Crystals that contain oxygen: calculated band gaps

Using VASP with PBE, I obtained band gaps for 7 crystals that contain oxygen. These are listed in the table. The geometries had been relaxed with r2SCAN before I ran these calculations. The column with the mean atomic mass comes from the formulas, not from the calculations.

```
crystal	mean atomic mass (u)	band gap (eV)
AuO2 (rutile)	76.3	0.000
Nb3SnPb2O9 (P-3m1)	63.7	0.000
SnO2 (Pbcn)	50.2	1.385
ScSbO4 (I-4)	38.5	3.701
Li2TaNbO6 (P4/m)	38.4	2.041
Zn4AsPH2O10 (P1)	29.4	2.865
SiO2 (P3_221)	20.0	5.936
```

On the whole, a higher mean atomic mass goes with a smaller band gap in this table. An exception is ScSbO4: its mean atomic mass (38.5 u) is higher than that of Li2TaNbO6 (38.4 u), yet its band gap (3.701 eV) is larger than that of Li2TaNbO6 (2.041 eV).

I keep in mind that PBE usually gives band gaps smaller than those measured.